**Densities of states near the Fermi level across crystals that contain iridium**

For 11 crystals that contain iridium, we calculated the densities of states near the Fermi level with MS2 in VASP 6.6.1, and the results are gathered in the table below. We take the crystal structures as relaxed earlier with PBE. The mean atomic mass is not a calculated result. It follows directly from the chemical formula.

```
crystal,structure,DOS within 0.2 eV of the Fermi level (states/eV per atom),mean atomic mass (u)
Ta2Ir,I4/mcm,0.863,185
HgIr3N,Pm-3m,0.857,158
CdIr3N,Pm-3m,0.840,141
ZnIr3N,Pm-3m,0.769,131
Ni2AuIr,Pmmm,1.010,127
Ni2Ir2SiGe,P3m1,0.646,100
HfNiIr2Si4,Pm,0.504,92
Mn2FeIr,Heusler,0.597,89
CoNiIr2Si4,Pm,0.288,77
Sr2IrO4,I4/mmm,0.534,62
Ni3IrSi4,Pm,0.261,60
```

The density of states near the Fermi level ranges from 0.261 states/eV per atom for Ni3IrSi4 up to 1.010 states/eV per atom for Ni2AuIr. Crystals with a higher mean atomic mass mostly have a higher density of states near the Fermi level as well, although this is a tendency rather than a strict rule. Compare HgIr3N with Ni2AuIr. Although the mean atomic mass of HgIr3N (158 u) is higher than that of Ni2AuIr (127 u), the density of states near the Fermi level of HgIr3N (0.857 states/eV per atom) is lower than that of Ni2AuIr (1.010 states/eV per atom). Consider ZnIr3N 0.769 states/eV per atom, CdIr3N 0.840 states/eV per atom, HgIr3N 0.857 states/eV per atom. Here a single element is replaced by the one below it in the same group, and each time the density of states near the Fermi level increases.